# Overview of the calculated mean nearest-neighbour distance and density of crystals of space group Cm that contain carbon

The table reports mean nearest-neighbour distance and density for 6 crystals of space group Cm that contain carbon. These values were not measured but calculated, with PBE+D3 in CP2K.

| crystal | mean nearest-neighbour distance (Å) | density (g/cm³) |
|---|---|---|
| GePb3C2 | 2.3942 | 8.692 |
| GeSnPb5C5 | 2.3110 | 8.628 |
| GeSn3C2 | 2.2983 | 6.202 |
| Ge7C | 2.2547 | 5.248 |
| Si7Ge3C4 | 2.0083 | 3.864 |
| Si2GeC | 2.0452 | 3.838 |

Crystals with a larger mean nearest-neighbour distance tend to have a higher density as well. An exception to this tendency is provided by Si2GeC and Si7Ge3C4: Si2GeC has the larger mean nearest-neighbour distance of the two (2.0452 Å against 2.0083 Å), yet its density (3.838 g/cm³) is lower than that of Si7Ge3C4 (3.864 g/cm³). Values of the density range from 3.838 g/cm³ for Si2GeC to 8.692 g/cm³ for GePb3C2.